The table gives calculated values of the electron affinity, ionisation energy and minimum direct gap for 8 films with (100) faces. The calculations were done in GPAW 26.7.0 with HSE06@PBE. A separate method, PBE, was used to relax the crystal structures before these calculations were made.

| crystal | crystal structure | film | electron affinity (eV) | ionisation energy (eV) | minimum direct gap (eV) |
|---|---|---|---|---|---|
| GaIn2N3(100) | Cmc2_1 | 5.2 Å | 4.64 | 5.74 | 1.10 |
| CdSO4(100) | Pmn2_1 | 6.6 Å | 4.33 | 8.95 | 4.94 |
| MgTa2O6(100) | P4_2/mnm | 9.5 Å | 4.20 | 9.29 | 5.08 |
| AlGa2SbAs2(100) | I-4m2 | 8.4 Å | 3.72 | 5.11 | 1.40 |
| Al5P4N(100) | Imm2 | 3.7 Å | 3.52 | 6.43 | 3.29 |
| SiGe2(100) | C2/m | 18.0 Å, H-capped | 3.38 | 4.68 | 1.45 |
| Rb2S3(100) | Cmc2_1 | 3.8 Å | 2.64 | 5.15 | 2.58 |
| MgSiN2(100) | Pna2_1 | 13.3 Å | 2.22 | 5.71 | 3.57 |

Crystals with a larger minimum direct gap mostly have a higher ionisation energy as well, although this is a tendency and not a strict rule. An exception is SiGe2(100): its minimum direct gap is larger than that of GaIn2N3(100) (1.45 eV against 1.10 eV), yet its ionisation energy is lower (4.68 eV against 5.74 eV). The largest minimum direct gap is found for MgTa2O6(100) and the smallest for GaIn2N3(100), with values of 5.08 eV and 1.10 eV.